For 7 crystals of space group P2/m that contain carbon I calculated lattice parameter c and volume per atom with LDA. The runs were done in VASP 6.6.1, and the results are in the table.

```json
[
  {"crystal": "ReMoTe2C2", "c (Å)": 6.18, "volume per atom (Å³)": 17.0},
  {"crystal": "ZrNbC", "c (Å)": 5.47, "volume per atom (Å³)": 15.0},
  {"crystal": "ReMoSe2C2", "c (Å)": 5.89, "volume per atom (Å³)": 15.1},
  {"crystal": "TaNbC", "c (Å)": 5.35, "volume per atom (Å³)": 13.5},
  {"crystal": "NbVC", "c (Å)": 5.09, "volume per atom (Å³)": 12.0},
  {"crystal": "ReMoC2S2", "c (Å)": 5.70, "volume per atom (Å³)": 13.8},
  {"crystal": "NbCrC", "c (Å)": 5.06, "volume per atom (Å³)": 11.4}
]
```

In most cases, the crystal with the larger lattice parameter c also has the larger volume per atom. ReMoC2S2 and ZrNbC do not fit the tendency. The lattice parameter c of ReMoC2S2 is larger (5.70 Å against 5.47 Å), while its volume per atom is smaller (13.8 Å³ against 15.0 Å³). Of all entries, ReMoTe2C2 has the largest lattice parameter c, at 6.18 Å. NbCrC has the smallest, at 5.06 Å.